# Computed surface energy, electron affinity, mean nearest-neighbour distance and band gap for films that contain indium

Using VASP with r2SCAN, the surface energy, electron affinity, mean nearest-neighbour distance and band gap were computed for 17 films that contain indium. The table below summarises the results.

| crystal | crystal structure | film | surface energy (J/m²) | electron affinity (eV) | mean nearest-neighbour distance (Å) | band gap (eV) |
|---|---|---|---|---|---|---|
| Al2InP3(100) | Imm2 | 5.9 Å | 0.98 | 4.828 | 2.3654 | 0.872 |
| Al2InSbAs2(100) | Imm2 | 6.3 Å | 0.69 | 4.775 | 2.5248 | 0.376 |
| Ga2In2SbAs3(010) | Cm | 6.3 Å | 0.53 | 4.598 | 2.5341 | 0.497 |
| InAlN2(11-20) | P3m1 | 8.3 Å | 1.49 | 4.260 | 1.9427 | 1.113 |
| AlInAsP(100) | Pmn2_1 | 10.2 Å | 0.78 | 4.163 | 2.4141 | 1.427 |
| ScIn2N3(100) | Cmc2_1 | 16.0 Å | 1.54 | 4.078 | 2.1045 | 1.510 |
| InAs(10-10) | wurtzite | 7.4 Å | 0.48 | 4.025 | 2.5987 | 1.117 |
| InSb(110) | zinc blende | 13.8 Å | 0.44 | 3.952 | 2.8269 | 0.786 |
| AlIn2SbAs2(100) | Imm2 | 8.7 Å | 0.55 | 3.825 | 2.5758 | 1.267 |
| ScInO3(11-20) | R3m | 5.1 Å | 1.36 | 3.782 | 2.0000 | 2.387 |
| InP(11-20) | wurtzite | 8.4 Å | 0.64 | 3.757 | 2.5166 | 1.855 |
| Al3InN4(010) | Cm | 8.0 Å | 2.00 | 3.576 | 1.8744 | 1.964 |
| AlGaIn3P5(11-20) | R3m | 4.0 Å | 0.61 | 3.572 | 2.3702 | 2.254 |
| GaIn4As5(11-20) | R3m | 4.2 Å | 0.46 | 3.514 | 2.5336 | 1.861 |
| In2AsP(11-20) | R3m | 4.2 Å | 0.52 | 3.490 | 2.5206 | 1.981 |
| ScInN2(010) | Pmmn | 4.6 Å | 1.08 | 2.575 | 2.2171 | 1.590 |
| Sc4InN5(110) | I4/mmm | 4.5 Å | 1.22 | 2.366 | 2.1549 | 1.446 |

A lower surface energy was usually found in the crystals whose mean nearest-neighbour distance was larger. This tendency did not hold for Al2InSbAs2(100) and AlGaIn3P5(11-20). Although Al2InSbAs2(100) had the larger mean nearest-neighbour distance (2.5248 Å against 2.3702 Å), its surface energy of 0.69 J/m² was higher than the 0.61 J/m² of AlGaIn3P5(11-20). A further exception was AlIn2SbAs2(100): its mean nearest-neighbour distance of 2.5758 Å was larger than that of GaIn4As5(11-20) (2.5336 Å), yet its surface energy (0.55 J/m²) was higher than the 0.46 J/m² found for GaIn4As5(11-20).